This page gives calculated density of states near the Fermi level, degree of spin polarisation near the Fermi level and maximum atomic spin moment for 10 crystals of three elements. The calculations were done in VASP at the r2SCAN level. These calculations start from structures that had already been relaxed with PBE. The mean atomic mass column is taken from the formula rather than from the calculations.

```
crystal   structure  DOS within 0.2 eV of the Fermi level (states/eV per atom)  mean atomic mass (u)  degree of spin polarisation (%)  max. spin moment of an atom (μB)
Ni2CuPt       P-6m2                                                        0.9                    94                             61.9                              0.85
Zr2Co3Os       R-3m                                                        0.8                    92                              5.6                              1.48
CeAsS        P4/nmm                                                        1.7                    82                             86.1                              0.71
CoNi3Pd2       Amm2                                                        1.0                    75                             69.4                              2.17
TaCrN2         Pmm2                                                        0.5                    65                             87.2                              1.39
FeHI       P6_3/mmc                                                        1.2                    61                             75.2                              3.15
Fe2BSb         P2_1                                                        0.4                    61                             43.5                              2.64
FeCoNi2        P4mm                                                        0.7                    58                             65.3                              2.91
SrFeO2       P4/mmm                                                        0.3                    44                             61.0                              3.36
FeNiO3          R-3                                                        0.3                    33                            100.0                              3.40
```

Looking at the 5 crystals that contain iron, their density of states near the Fermi level averages 0.6 states/eV per atom. The other crystals average 1.0 states/eV per atom. On the whole, the density of states near the Fermi level and the mean atomic mass go up together: a higher density of states near the Fermi level tends to come with a higher mean atomic mass. FeHI and Zr2Co3Os do not follow this. The density of states near the Fermi level of FeHI is higher (1.2 states/eV per atom versus 0.8 states/eV per atom), but its mean atomic mass of 61 u is lower than the 92 u of Zr2Co3Os.